Below you'll find density of states near the Fermi level and work function of 9 films that contain titanium, as calculated with RPBE in SIESTA 5.4.2. Structures came from an earlier relaxation with PBEsol.

\begin{tabular}{lrrrr}
\hline
crystal & crystal structure & film & DOS within 0.2 eV of the Fermi level (states/eV per atom) & work function (eV) \\
\hline
TiPtSi2(100) & Pmn2\_1 & 4.0 Å & 0.55 & 4.3 \\
ZrTiNiSi3(010) & Amm2 & 5.6 Å & 1.01 & 3.9 \\
TiNbRu2(110) & P4/mmm & 4.3 Å & 0.83 & 3.9 \\
TiAl2(010) & Cmmm & 18.1 Å & 0.45 & 3.9 \\
TiNbGe2(010) & Cmmm & 4.7 Å & 0.66 & 3.3 \\
Ti2CO(11-20) & R-3m & 9.0 Å & 0.35 & 2.7 \\
HfTi2CN2(010) & Imm2 & 4.3 Å & 0.44 & 2.4 \\
HfTiNbN3(110) & I4mm & 6.6 Å & 0.42 & 2.2 \\
Hf4TiN5(110) & I4/mmm & 8.9 Å & 0.41 & 1.7 \\
\hline
\end{tabular}

ZrTiNiSi3(010) has the highest density of states near the Fermi level here (1.01 states/eV per atom), and Ti2CO(11-20) the lowest (0.35 states/eV per atom). By and large, the density of states near the Fermi level is higher for crystals whose work function is larger. Against the tendency, TiPtSi2(100) and ZrTiNiSi3(010) stand the other way round in density of states near the Fermi level: TiPtSi2(100) has the larger work function (4.3 eV vs. 3.9 eV), but a density of states near the Fermi level of 0.55 states/eV per atom, which is lower than 1.01 states/eV per atom. For the 3 entries that contain nitrogen, the mean density of states near the Fermi level comes to 0.42 states/eV per atom. The remaining crystals average 0.64 states/eV per atom.